For 11 films that contain aluminium, the work function, density of states near the Fermi level and surface energy below were calculated with PBEsol using VASP.

| crystal | crystal structure | film | work function (eV) | DOS within 0.2 eV of the Fermi level (states/eV per atom) | surface energy (J/m²) |
|---|---|---|---|---|---|
| AlNi(110) | CsCl type | 22.3 Å | 4.848 | 0.44 | 1.797 |
| Al2Ga2PdGe(11-20) | R3m | 6.4 Å | 4.434 | 0.40 | 0.935 |
| Al4CuPt(101) | P4/mmm | 6.7 Å | 4.270 | 0.33 | 1.302 |
| Al2Cu3(001) | C2/m | 10.3 Å | 4.489 | 0.32 | 1.540 |
| TiNbAl2Ru(110) | I4mm | 8.7 Å | 4.316 | 0.69 | 1.972 |
| Li9Al4(001) | P-1 | 10.3 Å | 2.904 | 0.31 | 0.766 |
| Nb2Al(11-20) | P6_3/mmc | 4.6 Å | 4.553 | 0.96 | 2.068 |
| Al3CuAg(11-20) | P3m1 | 6.3 Å | 4.523 | 0.28 | 0.992 |
| Y2Al3SiSn(010) | Cm | 6.2 Å | 3.920 | 0.63 | 1.233 |
| TiTaAl6(010) | C2/m | 3.8 Å | 4.305 | 0.95 | 2.076 |
| AlAg(11-20) | WC type | 5.8 Å | 4.105 | 0.33 | 1.044 |

The density of states near the Fermi level ranges from 0.28 states/eV per atom for Al3CuAg(11-20) to 0.96 states/eV per atom for Nb2Al(11-20). Where the density of states near the Fermi level is higher, the surface energy is mostly higher as well. Against this, Al2Ga2PdGe(11-20) has a higher density of states near the Fermi level than Al2Cu3(001) (0.40 states/eV per atom against 0.32 states/eV per atom) but a lower surface energy (0.935 J/m² against 1.540 J/m²). The density of states near the Fermi level averages 0.31 states/eV per atom among the 3 crystals that contain copper and 0.59 states/eV per atom among the others.